Crystals of space group P4/mmm: shear modulus, elastic constant C12 and elastic constant C33

We calculated the shear modulus, elastic constant C12 and elastic constant C33 of 15 crystals of space group P4/mmm. The method was MACE-MPA-0+D3(BJ), and the program was MACE.

```
crystal        shear modulus (GPa)  C12 (GPa)  C33 (GPa)
K4NiPtH4                         9      17.55       34.2
BaSrSeO                         30      42.14      102.3
CuAgCl2                          8      47.34       67.7
Sr2InSbO6                       67      64.41      234.3
NaTaSO2                         80      71.32      232.6
NaLaHf2O6                       80      80.79      343.5
CsZr2BiO6                       41      99.58      325.1
BaSr2Ti4PbO12                  105      99.69      314.7
Ba2YTaO6                        81      99.87      262.8
Ba2YNbO6                        75     100.27      250.1
NaLaTi2O6                       98     101.63      333.3
Yb2SO                           47     103.12      231.3
Ca2ZrPbO6                       66     132.54      295.7
SrZrAl2O6                      134     134.75      378.7
Ce3ZrO8                         71     206.55      394.4
```

- Sorting by elastic constant C12 roughly sorts the crystals by elastic constant C33 as well. Where the elastic constant C12 is higher, the elastic constant C33 is usually higher.
- Yb2SO and NaLaHf2O6 run against this trend. Yb2SO has the higher elastic constant C12 (103.12 GPa against 80.79 GPa). Yet its elastic constant C33 is lower, at 231.3 GPa against 343.5 GPa.
- Averaged over the 4 crystals that contain zirconium, the elastic constant C12 is 143.35 GPa. Averaged over the rest, it is 75.28 GPa.
- Of all crystals listed, Ce3ZrO8 has the highest elastic constant C12 (206.55 GPa). K4NiPtH4 has the lowest elastic constant C12 (17.55 GPa).